**Crystals of two elements and their volume per atom, Young's modulus and density**

This covers 15 crystals of two elements. For each one the table gives volume per atom, Young's modulus and density, calculated with PBEsol in GPAW 26.7.0.

```
crystal    structure  volume per atom (Å³)  Young's modulus (GPa)  density (g/cm³)
MgAu       CsCl type                 17.33                     88            10.60
LiIn       CsCl type                 18.62                     55             5.43
LiC         I4_1/acd                 11.68                     66             1.35
BAs         wurtzite                 13.60                    299             5.24
MgS      zinc blende                 22.55                     49             2.08
GaBi        wurtzite                 31.60                     56             7.32
LaCu       CsCl type                 23.23                     50             7.24
LiMg          P4/mmm                 19.99                     40             1.30
PbBi       CsCl type                 30.07                     24            11.49
Au2Bi    cubic Laves                 21.11                     79            15.81
HfO2        P4_2/nmc                 10.92                    220            10.67
TaFe       CsCl type                 13.98                    206            14.07
TaTe4         P4/mcc                 28.51                     51             8.05
AuS      zinc blende                 21.87                     20             8.69
Si7Ge          I-42m                 20.44                    148             2.73
```

Of all these crystals, BAs has the highest Young's modulus and AuS the lowest. The values are 299 GPa and 20 GPa. Young's modulus and volume per atom tend to go opposite ways. Where the Young's modulus is higher, the volume per atom is usually smaller. LiMg and GaBi are a counterexample. With 56 GPa against 40 GPa, GaBi has the higher Young's modulus. But its volume per atom is larger: 31.60 Å³, against 19.99 Å³ for LiMg.